This log entry collects the effective electron mass and minimum direct gap of 13 crystals of space group R3 that contain oxygen, calculated at the PBE level in Quantum ESPRESSO 7.5. Before these calculations, all crystal structures had been relaxed with PBEsol. For reference, the mean atomic mass is read off the formula rather than calculated.

| crystal | electron mass (mₑ) | mean atomic mass (u) | minimum direct gap (eV) |
|---|---|---|---|
| Sc2AlGaO6 | 0.75 | 28.3 | 4.9 |
| Mg2SiGeO6 | 0.41 | 24.5 | 4.8 |
| Sc3AlO6 | 2.46 | 25.8 | 4.5 |
| Sc2GaInO6 | 0.44 | 37.0 | 4.0 |
| ScAl2InO6 | 0.42 | 31.0 | 3.6 |
| AlGa3O6 | 0.28 | 33.2 | 3.6 |
| Al2GaInO6 | 0.32 | 33.5 | 3.2 |
| SiGeSn2O6 | 0.89 | 43.4 | 3.1 |
| ScGaIn2O6 | 0.28 | 44.0 | 2.7 |
| GaIn2BiO6 | 0.54 | 60.4 | 2.5 |
| AlBi3O6 | 1.31 | 75.0 | 2.4 |
| LiTaNbAgO6 | 1.54 | 48.5 | 2.1 |
| AlIn3O6 | 0.21 | 46.7 | 1.9 |

No clear relation between effective electron mass and minimum direct gap shows up in this table. At the top of the range sits Sc3AlO6, with an effective electron mass of 2.46 mₑ. AlIn3O6 is at the bottom with 0.21 mₑ.